**Table of ionisation energy and minimum direct gap for films that contain hafnium**

For each of 10 films that contain hafnium, the table shows the ionisation energy and minimum direct gap. These figures were computed with r2SCAN, using GPAW.

| crystal | crystal structure | film | ionisation energy (eV) | minimum direct gap (eV) |
|---|---|---|---|---|
| MgHf2O5(001) | Cmcm | 5.2 Å | 5.7 | 4.24 |
| HfGeO4(100) | Cmmm | 9.7 Å | 8.0 | 1.19 |
| HfSiC2(11-20) | P3m1 | 6.7 Å | 3.8 | 1.40 |
| Zr2HfS6(0001) | P-3m1 | 8.7 Å | 5.7 | 0.97 |
| Hf2N2O(101) | I4/mmm | 7.4 Å | 5.2 | 3.44 |
| HfC(0001) | P6_3/mmc | 7.0 Å | 4.1 | 1.09 |
| ZrHfS4(100) | I-4m2 | 5.1 Å | 6.5 | 1.91 |
| HfO2(010) | P2_1/c | 5.2 Å | 4.0 | 2.41 |
| HfSnS4(110) | Imma | 10.4 Å | 6.5 | 1.43 |
| Y2HfO5(001) | Cmcm | 10.8 Å | 4.7 | 3.78 |

Among these crystals, HfGeO4(100) has the highest ionisation energy (8.0 eV) and HfSiC2(11-20) the lowest ionisation energy (3.8 eV). The minimum direct gap and the ionisation energy show no clear relation in this table. The mean ionisation energy is 6.2 eV for the 3 crystals that contain sulfur and 5.1 eV for all others.